**Gap between filled and empty levels and maximum shift of a host atom for tellurium interstitials in crystals that contain tellurium**

I calculated the gap between filled and empty levels and maximum shift of a host atom for 9 tellurium interstitials in crystals that contain tellurium with PBEsol, using GPAW, and list the results below.

```
crystal	crystal structure	defect	gap between filled and empty levels (eV)	max. shift of a host atom (Å)
KLiTe	P4/nmm	Te interstitial, +1.5% biaxial strain in the (001) plane, cell of 25 atoms	1.5	1.121
LiGaTe2	P-4m2	Te interstitial, cell of 33 atoms	0.6	1.453
Sr2Li2TeC	Pmn2_1	Te interstitial, cell of 25 atoms	0.4	1.519
Ge2SnTe2Se	P3m1	Te interstitial, cell of 25 atoms	0.0	2.057
ZrSiTe	P4/nmm	Te interstitial, cell of 25 atoms	0.0	2.207
LiInTe2	P3m1	Te interstitial, cell of 37 atoms	0.0	2.243
Ge8TeSe6S	P1	Te interstitial, cell of 33 atoms	0.0	2.274
Cd2TeS	R3m	Te interstitial, cell of 29 atoms	0.4	2.730
GeTe	R3m	Te interstitial, cell of 33 atoms	0.0	2.807
```

Where the gap between filled and empty levels is larger, the maximum shift of a host atom tends to be smaller. The Te interstitial in Cd2TeS and the Te interstitial in Ge2SnTe2Se go against this: the Te interstitial in Cd2TeS has the larger gap between filled and empty levels of the two (0.4 eV against 0.0 eV), yet its maximum shift of a host atom is larger (2.730 Å against 2.057 Å). The 4 crystals that contain lithium have a mean maximum shift of a host atom of 1.584 Å, against 2.415 Å for the others.